This table contains 8 point defects in crystals that contain oxygen with their maximum atomic spin moment and maximum gap near the Fermi level, calculated with r2SCAN in VASP.

| crystal | crystal structure | defect | max. spin moment of an atom (μB) | max. gap near the Fermi level (eV) |
|---|---|---|---|---|
| GeO2 | rutile | Co-doped, cell of 24 atoms | 0.79 | 0.56 |
| TiO2 | rutile | 12.5% Br | 0.39 | 0.93 |
| ZnSiO3 | Imm2 | 8.33% N | 0.54 | 1.60 |
| Mg2ZrO4 | I-42d | 12.5% N | 0.56 | 1.86 |
| HfO2 | Pbca | P-doped, cell of 48 atoms | 0.31 | 2.20 |
| Zr3HfO8 | I-42m | Nb-doped, cell of 48 atoms | 0.76 | 3.36 |
| SrO | rock salt | Sr vacancy, cell of 31 atoms | 0.26 | 3.78 |
| Mg2HfGeO6 | R3 | Ga-doped, cell of 40 atoms | 0.10 | 4.68 |

A larger maximum atomic spin moment mostly goes with a smaller maximum gap near the Fermi level. One exception: maximum atomic spin moment is 0.76 μB for Nb-doped Zr3HfO8 and 0.39 μB for TiO2 with 12.5% Br, while maximum gap near the Fermi level is 3.36 eV for Nb-doped Zr3HfO8 and 0.93 eV for TiO2 with 12.5% Br, so the maximum gap near the Fermi level of Nb-doped Zr3HfO8 is larger despite its larger maximum atomic spin moment. The 3 crystals that contain hafnium have a mean maximum gap near the Fermi level of 3.41 eV. For the others, the mean is 1.75 eV.